The table lists 8 crystals that contain hydrogen together with their entropy at 298 K, c-axis thermal expansion coefficient at 300 K and volume per atom, as calculated with PET-OMAD-S in UPET.

| crystal | structure | entropy at 298 K (J/(K·mol of atoms)) | c-axis thermal expansion coefficient at 300 K (×10⁻⁶/K) | volume per atom (Å³) |
|---|---|---|---|---|
| BaHI | P4/nmm | 36.28 | 44.1 | 27.6 |
| BaScGeH | P-6m2 | 29.98 | 44.3 | 22.1 |
| SrGaSnH | P3m1 | 32.27 | 24.9 | 21.2 |
| BaGaGeH | P3m1 | 31.80 | 43.2 | 20.6 |
| SrAlSiH | P3m1 | 22.75 | 34.8 | 18.4 |
| CaGaSiH | P3m1 | 24.01 | 46.0 | 16.4 |
| MgH2 | rutile | 10.86 | 11.2 | 10.0 |
| LiHF2 | R-3m | 16.92 | 12.5 | 8.5 |

On the whole, the volume per atom follows the entropy at 298 K upward, although some crystals may not fit the trend. Compare SrGaSnH with BaScGeH. The entropy at 298 K is higher for SrGaSnH (32.27 J/(K·mol of atoms) against 29.98 J/(K·mol of atoms)), but the volume per atom of SrGaSnH is smaller (21.2 Å³ against 22.1 Å³). At the top end of the entropy at 298 K column is BaHI (36.28 J/(K·mol of atoms)), and at the bottom end is MgH2 (10.86 J/(K·mol of atoms)). The mean entropy at 298 K is 32.69 J/(K·mol of atoms) among the 3 crystals that contain barium and 21.36 J/(K·mol of atoms) among those that don't.